The table lists the maximum atomic spin moments of 14 crystals that contain strontium, calculated with HSE06 in the unnamed code. Before these calculations, we relax all crystal structures with PBE. The calculations do not produce the mean atomic mass. It comes directly from the chemical formula.

```
crystal            structure  mean atomic mass (u)  max. spin moment of an atom (μB)
SrEu3O4                Pm-3m                 75.94                               6.8
SrMnF4                I4/mcm                 36.43                               4.2
SrCaNbFeO6             F-43m                 37.24                               4.1
SrCoO3      cubic perovskite                 38.91                               3.0
BaSrZrMnO6              Pmmm                 46.71                               2.7
Sr2ZrMnO6             P4/mmm                 41.74                               2.6
SrCrO3      cubic perovskite                 37.52                               1.8
Sr2RuSnO6               I4/m                 49.10                               1.2
BaSrRu2O6              I-42m                 52.31                               1.2
SrRu2PbO6               Imm2                 59.30                               1.2
Sr2TiRuO6             P4/mmm                 42.02                               1.1
BaSrTiRuO6            P4/nmm                 46.99                               1.1
SrCaVO4                 I4mm                 34.66                               0.8
SrHfTi2O6                R32                 45.78                               0.6
```

- Sorting by maximum atomic spin moment leaves the mean atomic mass without a recognizable pattern.
- The maximum atomic spin moment ranges from 0.6 μB for SrHfTi2O6 to 6.8 μB for SrEu3O4.
- The 5 crystals that contain ruthenium have a mean maximum atomic spin moment of 1.2 μB, the others a mean of 3.0 μB.